For each of 13 point defects in crystals that contain oxygen, the table lists the distance to the site's neighbours and change in volume per atom. These are computed values, obtained with SevenNet-l3i5 as implemented in SevenNet 0.13.0.

```json
[
  {"crystal": "Bi2SeO2", "crystal structure": "I4/mmm", "defect": "Ge-doped, cell of 25 atoms", "mean distance to neighbours (Å)": 2.767, "change in volume (%)": 4.87},
  {"crystal": "SrPd3O4", "crystal structure": "Pm-3n", "defect": "N-doped, cell of 32 atoms", "mean distance to neighbours (Å)": 1.993, "change in volume (%)": -0.22},
  {"crystal": "La3AlO", "crystal structure": "Pm-3m", "defect": "S-doped, cell of 40 atoms", "mean distance to neighbours (Å)": 2.732, "change in volume (%)": 3.69},
  {"crystal": "TiSiGe2N4O2", "crystal structure": "P1", "defect": "25% C", "mean distance to neighbours (Å)": 1.883, "change in volume (%)": 2.25},
  {"crystal": "Li2O", "crystal structure": "Pnma", "defect": "Ni-doped, cell of 48 atoms", "mean distance to neighbours (Å)": 2.029, "change in volume (%)": 2.25},
  {"crystal": "La6In2CO", "crystal structure": "P4/mmm", "defect": "Se-doped, cell of 40 atoms", "mean distance to neighbours (Å)": 2.890, "change in volume (%)": 3.64},
  {"crystal": "SiO2", "crystal structure": "C2", "defect": "B-doped, cell of 24 atoms", "mean distance to neighbours (Å)": 1.475, "change in volume (%)": -4.45},
  {"crystal": "ZnWO4", "crystal structure": "P2/c", "defect": "Ti-doped, cell of 24 atoms", "mean distance to neighbours (Å)": 2.011, "change in volume (%)": -0.93},
  {"crystal": "MgZn3O4", "crystal structure": "Pm", "defect": "12.5% N", "mean distance to neighbours (Å)": 2.001, "change in volume (%)": 0.20},
  {"crystal": "SrWO4", "crystal structure": "I4_1/amd", "defect": "12.5% V", "mean distance to neighbours (Å)": 1.747, "change in volume (%)": -0.90},
  {"crystal": "LaSc2BiO6", "crystal structure": "R3", "defect": "25% Zr", "mean distance to neighbours (Å)": 2.126, "change in volume (%)": 0.30},
  {"crystal": "SiBi12O20", "crystal structure": "I23", "defect": "H-doped, cell of 33 atoms", "mean distance to neighbours (Å)": 2.344, "change in volume (%)": 0.55},
  {"crystal": "K2TaSbO6", "crystal structure": "Fm-3m", "defect": "Cl-doped, cell of 40 atoms", "mean distance to neighbours (Å)": 2.313, "change in volume (%)": 3.57}
]
```

If one sorts the crystals by distance to the site's neighbours, the change in volume per atom mostly increases along with it: a larger distance to the site's neighbours tends to come with a larger change in volume per atom. The tendency does not hold for Ti-doped ZnWO4 and TiSiGe2N4O2 with 25% C. With 2.011 Å against 1.883 Å, Ti-doped ZnWO4 has the larger distance to the site's neighbours, but with −0.93 % against 2.25 %, its change in volume per atom is smaller. The change in volume per atom ranges from −4.45 % for B-doped SiO2 to 4.87 % for Ge-doped Bi2SeO2.